Listed here are 9 films that contain sulfur with their ionisation energy, surface energy and minimum direct gap. The values come from calculations with PBEsol, run in GPAW.

```
crystal         crystal structure    film  ionisation energy (eV)  surface energy (J/m²)  minimum direct gap (eV)
Na2Zn2S3(010)              P2_1/c   3.5 Å                     4.8                  0.379                    2.587
K2S3(100)                  Cmc2_1   3.6 Å                     4.8                  0.304                    1.947
ZnSiCS(11-20)                 R3m   6.6 Å                     5.0                  1.007                    1.371
HgS(110)              zinc blende  16.6 Å                     5.5                  0.252                    0.280
Cd4Te2SeS(010)                 Cm   4.4 Å                     5.6                  0.240                    1.984
Ag2S(010)                    Cmcm   3.5 Å                     5.8                  0.185                    2.186
CdHgS2(11-20)                P3m1   8.3 Å                     5.9                  0.300                    1.372
ZrHfS4(010)                P2_1/c   9.4 Å                     6.4                  0.575                    0.745
SiS2(110)                   I-42d   9.5 Å                     6.7                  0.696                    2.386
```

The surface energy ranges from 0.185 J/m² for Ag2S(010) to 1.007 J/m² for ZnSiCS(11-20). The surface energy gives little guide to the minimum direct gap here.